**Point defects in crystals that contain silver: change in volume per atom and distance to the site's neighbours**

Here we look at 7 point defects in crystals that contain silver. Their change in volume per atom and distance to the site's neighbours were calculated with r2SCAN in VASP and are given in the table.

| crystal | crystal structure | defect | change in volume (%) | mean distance to neighbours (Å) |
|---|---|---|---|---|
| NaAgCl2 | P3m1 | 16.7% Cd | 1.80 | 3.010 |
| AlAg4 | R-3m | 6.25% In | 1.87 | 2.927 |
| Ag | P6_3/mmc | 2.78% Pt | -0.66 | 2.883 |
| LiAg3 | P6_3/mmc | 16.7% Cu | -0.96 | 2.834 |
| CdAg2SnSeS3 | Cm | Hg-doped, cell of 32 atoms | 1.47 | 2.618 |
| KAgO2 | Cmcm | 12.5% Sr | -1.08 | 2.564 |
| Ag5Pb2O6 | P-31m | 16.7% N | -1.68 | 2.163 |

The largest change in volume per atom belongs to AlAg4 with 6.25% In (1.87 %). The smallest change in volume per atom belongs to Ag5Pb2O6 with 16.7% N (-1.68 %). As a rule of thumb for this table, the distance to the site's neighbours is larger in crystals whose change in volume per atom is larger. Not every pair fits. AlAg4 with 6.25% In has a change in volume per atom of 1.87 % and NaAgCl2 with 16.7% Cd one of 1.80 %, so the change in volume per atom of AlAg4 with 6.25% In is larger, but the distance to the site's neighbours of AlAg4 with 6.25% In is smaller: 2.927 Å, compared with 3.010 Å for NaAgCl2 with 16.7% Cd.